# Band gap, ionisation energy and electron affinity of films with (11-20) faces that contain arsenic

Listed are 8 films with (11-20) faces that contain arsenic together with their band gap, ionisation energy and electron affinity. The values were calculated in GPAW 26.7.0 with HSE06@PBE. Relaxation of the crystal structures had been carried out beforehand with r2SCAN.

<table>
<tr><th>crystal</th><th>crystal structure</th><th>film</th><th>band gap (eV)</th><th>ionisation energy (eV)</th><th>electron affinity (eV)</th></tr>
<tr><td>CsAsF6(11-20)</td><td>R-3</td><td>7.4 Å</td><td>8.3</td><td>11.077</td><td>2.76</td></tr>
<tr><td>AlGa4As5(11-20)</td><td>R3m</td><td>4.0 Å</td><td>2.3</td><td>5.704</td><td>3.38</td></tr>
<tr><td>Tl3AsSe3(11-20)</td><td>R3m</td><td>14.7 Å</td><td>1.5</td><td>4.986</td><td>3.44</td></tr>
<tr><td>Ga3AlAs4(11-20)</td><td>P3m1</td><td>10.0 Å</td><td>1.9</td><td>5.559</td><td>3.63</td></tr>
<tr><td>In2AsP(11-20)</td><td>R3m</td><td>8.5 Å</td><td>1.6</td><td>5.394</td><td>3.79</td></tr>
<tr><td>Al2GaAs3(11-20)</td><td>P3m1</td><td>8.0 Å</td><td>1.8</td><td>5.639</td><td>3.84</td></tr>
<tr><td>GaAlAs2(11-20)</td><td>R3m</td><td>10.1 Å</td><td>1.4</td><td>5.501</td><td>4.07</td></tr>
<tr><td>Al2AsP(11-20)</td><td>R3m</td><td>5.9 Å</td><td>1.1</td><td>5.867</td><td>4.81</td></tr>
</table>

With 8.3 eV, CsAsF6(11-20) shows the largest band gap of the set, while Al2AsP(11-20), with 1.1 eV, shows the smallest. For most pairs of crystals in the table, the one with the larger electron affinity has the smaller band gap. Al2GaAs3(11-20) and Tl3AsSe3(11-20) illustrate that the relation is not strict: Al2GaAs3(11-20) has the larger electron affinity of the two (3.84 eV against 3.44 eV), yet the larger band gap (1.8 eV against 1.5 eV).